We calculated the density, formation energy and mean nearest-neighbour distance for 14 crystals that contain oxygen and collected the results in the table below. The method was r2SCAN+D3(BJ)-ATM, and the program was the unnamed code. The mean atomic mass in the table was not a result of the calculations. It followed directly from the chemical formula.

```
crystal            density (g/cm³)  formation energy (eV/atom)  mean nearest-neighbour distance (Å)  mean atomic mass (u)
LaLuO3 (Pnma)                8.264                     -3.8281                                2.234                    72
HfZn2SnO6 (R3)               7.632                     -2.2783                                2.031                    52
LiTaO3 (R3c)                 7.514                     -2.9697                                1.933                    47
BiVO4 (I4_1/a)               7.111                     -2.1359                                1.839                    54
Sr2HfGeO6 (Fm-3m)            7.083                     -3.1299                                2.085                    52
ZnSnO3 (R-3)                 6.807                     -1.7539                                2.026                    46
SiGeSn2O8 (Imm2)             6.284                     -2.0574                                1.853                    39
CdCu3SiSnO8 (R3m)            6.158                     -1.4022                                1.858                    41
Zn3CdO4 (P3m1)               6.079                     -1.4909                                1.981                    47
ZnSn3O4 (Fmm2)               5.972                     -1.3393                                2.063                    61
BaPdS2O (Cmcm)               5.374                     -1.2555                                2.284                    65
Al2O3 (C2/m)                 3.639                     -3.3171                                1.783                    20
MgZnH4O4 (C2/m)              3.308                     -1.5848                                1.187                    16
H2C6S2I2O (P-1)              3.057                      0.0210                                1.426                    31
```

As a rule, a larger mean nearest-neighbour distance went along with a higher mean atomic mass in this table. The rule was a tendency, and it had exceptions. Not all crystals followed this. Compared with BiVO4, ZnSnO3 had a larger mean nearest-neighbour distance, 2.026 Å against 1.839 Å, and still a lower mean atomic mass, 46 u against 54 u. The mean nearest-neighbour distance was largest for BaPdS2O at 2.284 Å and smallest for MgZnH4O4 at 1.187 Å.